Calculated density, volume per atom and formation energy for crystals of three elements

Below are the density, volume per atom and formation energy of 16 crystals of three elements. They were calculated with VASP, using PBE+rVV10L.

| crystal | density (g/cm³) | volume per atom (Å³) | formation energy (eV/atom) |
|---|---|---|---|
| Hf3GeO8 (C2/m) | 8.59 | 11.85 | -3.0887 |
| ZnGeAs2 (R3m) | 5.11 | 23.38 | -0.0745 |
| Mn2FeNi (P4/mmm) | 7.99 | 11.66 | 0.0495 |
| ReWS4 (P-6m2) | 7.62 | 18.09 | -0.6013 |
| TiWGe (I4mm) | 10.82 | 15.58 | -0.2176 |
| Mn2FePt (P4/mmm) | 11.68 | 12.83 | -0.0820 |
| PtSnTe4 (P3m1) | 7.98 | 28.58 | -0.2528 |
| Hf2N2O (Cmc2_1) | 6.62 | 20.11 | -2.0700 |
| LaIr3Si2 (P6/mmm) | 12.61 | 16.94 | -0.9314 |
| PtSnSe4 (P3m1) | 7.14 | 24.39 | -0.3616 |
| B2PN (P-6m2) | 2.16 | 12.78 | 0.1420 |
| VCoSi (half-Heusler) | 5.80 | 13.16 | -0.5552 |
| Zn2AsBr (R3m) | 4.57 | 25.94 | -0.3858 |
| HfSi5N8 (I-4) | 4.82 | 10.61 | -1.0641 |
| Ge2N2O (Cmc2_1) | 4.49 | 14.00 | -0.5955 |
| TiSnS4 (Imma) | 3.75 | 21.78 | -0.8523 |

In these results, density and volume per atom did not appear to be related in any clear way. Density was obtained as the mean atomic mass divided by the volume per atom. With the mass in u and the volume in Å³, the quotient was multiplied by 1.6605 to give g/cm³. The 4 crystals that contain nitrogen had a mean density of 4.52 g/cm³, the others one of 7.80 g/cm³. A similar density did not mean a similar volume per atom: Zn2AsBr and Ge2N2O had 4.57 g/cm³ and 4.49 g/cm³, yet 25.94 Å³ and 14.00 Å³.